## Table of mean nearest-neighbour distance and band gap, crystals that contain sodium

Below are 8 crystals that contain sodium. For each, mean nearest-neighbour distance and band gap were calculated with PBEsol, using GPAW.

| crystal | structure | mean nearest-neighbour distance (Å) | band gap (eV) |
|---|---|---|---|
| K2NaP | P6_3mc | 3.0211 | 0.26 |
| NaWO2 | R-3m | 2.1750 | 0.00 |
| NaNbO3 | Amm2 | 1.9967 | 2.15 |
| Na6BiAs | P4/mmm | 3.1563 | 0.00 |
| Na4Cl3F | Pm-3m | 2.7180 | 5.02 |
| Na2PO8F | P3 | 1.5937 | 0.00 |
| Na2AlGaTe4 | Pc | 2.7336 | 1.70 |
| Na6CdSn2 | C2/m | 3.0313 | 0.00 |

The band gap and the mean nearest-neighbour distance show no clear relation in this table. Na6BiAs has the largest mean nearest-neighbour distance in the table, 3.1563 Å. The smallest mean nearest-neighbour distance belongs to Na2PO8F, with 1.5937 Å.